For 6 tellurium-doped crystals that contain iodine, the substitution energy and gap between filled and empty levels below were calculated with PBEsol using Quantum ESPRESSO.

\begin{tabular}{lrrrr}
\hline
crystal & crystal structure & defect & substitution energy (eV) & gap between filled and empty levels (eV) \\
\hline
AgI & wurtzite & Te-doped, cell of 36 atoms & 1.418 & 0.000 \\
CsICl2 & R-3m & Te-doped, cell of 32 atoms & 1.256 & 0.000 \\
KI & Immm & Te-doped, −2.25\% biaxial strain in the (110) plane, cell of 32 atoms & 2.850 & 0.160 \\
MgIBr & – & Te-doped, sheet, cell of 36 atoms & 2.373 & 0.000 \\
Rb2ICl & P4/mmm & Te-doped, cell of 32 atoms & 3.213 & 0.606 \\
Cs2IF & P4/mbm & Te-doped, cell of 32 atoms & 2.402 & 0.555 \\
\hline
\end{tabular}

The substitution energy mostly follows the gap between filled and empty levels, being higher in crystals whose gap between filled and empty levels is larger. Te-doped Cs2IF and Te-doped KI run against the tendency. Te-doped Cs2IF has the larger gap between filled and empty levels, 0.555 eV against 0.160 eV, yet the lower substitution energy, 2.402 eV against 2.850 eV. All defects are neutral. Their energies are for atoms exchanged with the pure elements.